Crystals of four elements: calculated maximum atomic spin moments

Using r2SCAN as implemented in VASP, we computed the maximum atomic spin moments of 14 crystals of four elements. The table below summarizes these values. The crystal structures used here had been relaxed beforehand with a different method, PBE+U. Unlike the other columns, the mean atomic mass comes from the formula rather than from the calculations.

```
crystal               max. spin moment of an atom (μB)  mean atomic mass (u)
LiYMn2F8 (I422)                                   4.65                  29.8
SrFe2Bi2O7 (R32)                                  3.93                  60.8
Na2V3CrO8 (P1)                                    3.50                  27.1
Sr2Y2Fe4O11 (Cmmm)                                3.98                  39.6
Cs4Rb2Mn2O7 (P2_1/c)                              2.79                  61.6
K2Cr2Al2O7 (P-3m1)                                2.77                  26.8
V4MnCoO8 (I-4)                                    4.41                  31.8
BaCr2P2O10 (Fddd)                                 2.42                  30.9
Cd2CoGeO5 (P2_1)                                  2.69                  48.5
V3MnCu4O8 (R-3m)                                  4.23                  36.9
BaTi2V2O9 (Pmmn)                                  1.06                  34.2
VAl7Bi4O18 (P2)                                   1.83                  45.5
NaYCr3O8 (P3m1)                                   2.26                  30.5
V3Fe4AgO12 (C2/m)                                 4.03                  33.8
```

Of all the entries, LiYMn2F8 reaches the largest maximum atomic spin moment, 4.65 μB, whereas BaTi2V2O9 shows the smallest, 1.06 μB. No clear connection between the mean atomic mass and the maximum atomic spin moment emerges from these values. Averaged over the 4 crystals that contain manganese, the maximum atomic spin moment is 4.02 μB, compared with 2.85 μB for the remaining ones. BaTi2V2O9 and V3Fe4AgO12 have nearly the same mean atomic mass (34.2 u and 33.8 u), but their maximum atomic spin moment differs clearly, at 1.06 μB and 4.03 μB.